Listed below are the distance to the site's neighbours and change in volume per atom of 9 bismuth-doped crystals, as calculated in UPET 0.3.1 with PET-MAD-S 1.6.

| crystal | crystal structure | defect | mean distance to neighbours (Å) | change in volume (%) |
|---|---|---|---|---|
| TiNb2MoN4 | P-6m2 | Bi-doped, cell of 32 atoms | 2.378 | 3.4 |
| TaW2MoN4 | P-3m1 | Bi-doped, cell of 32 atoms | 2.499 | 3.5 |
| Si7Ge | Amm2 | Bi-doped, cell of 32 atoms | 2.620 | 2.0 |
| SnTe | rock salt | Bi-doped, cell of 32 atoms | 3.163 | -0.4 |
| Cu2SiS3 | Cc | Bi-doped, cell of 36 atoms | 2.646 | 3.6 |
| Si3Ge | Cmcm | Bi-doped, +2.4% biaxial strain in the (010) plane, cell of 32 atoms | 2.642 | 1.3 |
| Ti3Sb | Pm-3n | Bi-doped, cell of 32 atoms | 2.961 | 0.6 |
| SrNiCuAs2 | I-4m2 | Bi-doped, cell of 25 atoms | 2.703 | 3.2 |
| Mg2Sn | antifluorite | Bi-doped, cell of 24 atoms | 3.041 | 1.3 |

On the whole, the change in volume per atom is smaller where the distance to the site's neighbours is larger. Bi-doped Cu2SiS3 departs from this tendency: its distance to the site's neighbours is larger than that of Bi-doped TiNb2MoN4 (2.646 Å against 2.378 Å), yet its change in volume per atom is larger (3.6 % against 3.4 %). Another case of this kind concerns Bi-doped SrNiCuAs2 and Bi-doped Si3Ge. Of the two, Bi-doped SrNiCuAs2 has the larger distance to the site's neighbours, 2.703 Å as opposed to 2.642 Å, whereas its change in volume per atom is larger: 3.2 % against 1.3 % for Bi-doped Si3Ge.